### Crystals of space group P2_1/c that contain oxygen: net spin moment per atom, density and band gap

In this exercise we look at 17 crystals of space group P2_1/c that contain oxygen. Their net spin moment per atom, density and band gap were calculated with PBE, using VASP, and are listed in the table.

| crystal | net moment per atom (μB) | density (g/cm³) | band gap (eV) |
|---|---|---|---|
| TaRuO4 | 0.2 | 9.2 | 0.000 |
| TiTaO4 | 0.2 | 7.7 | 0.000 |
| VWO4 | 0.4 | 7.5 | 0.000 |
| TaFeO4 | 0.0 | 7.3 | 0.551 |
| NbRuO4 | 0.1 | 6.9 | 0.000 |
| NbMoO4 | 0.5 | 6.4 | 0.000 |
| LiLa2RuO6 | 0.3 | 6.3 | 0.381 |
| TiNbO4 | 0.1 | 5.4 | 0.000 |
| VTeO4 | 0.2 | 5.1 | 0.374 |
| VO2 | 0.3 | 4.9 | 0.000 |
| Ca2VSbO6 | 0.2 | 4.8 | 0.000 |
| VMnO4 | 0.7 | 4.7 | 0.000 |
| TiVO4 | 0.2 | 4.4 | 0.000 |
| MnSe2O6 | 0.3 | 3.9 | 1.441 |
| CrSe2O6 | 0.2 | 3.7 | 0.000 |
| K2Mn2O3 | 1.4 | 3.4 | 0.000 |
| LiMoP2O8 | 0.1 | 3.3 | 0.220 |

- For these crystals, the net spin moment per atom does not follow the density in any clear way.
- For TiVO4 4.4 g/cm³, TiNbO4 5.4 g/cm³, TiTaO4 7.7 g/cm³, where a single element moves down its group, the density rises every time.
- For the 3 crystals that contain tantalum, the density averages 8.1 g/cm³. The other crystals average 5.0 g/cm³.

As a rule, PBE tends to give smaller band gaps than those found by measurement.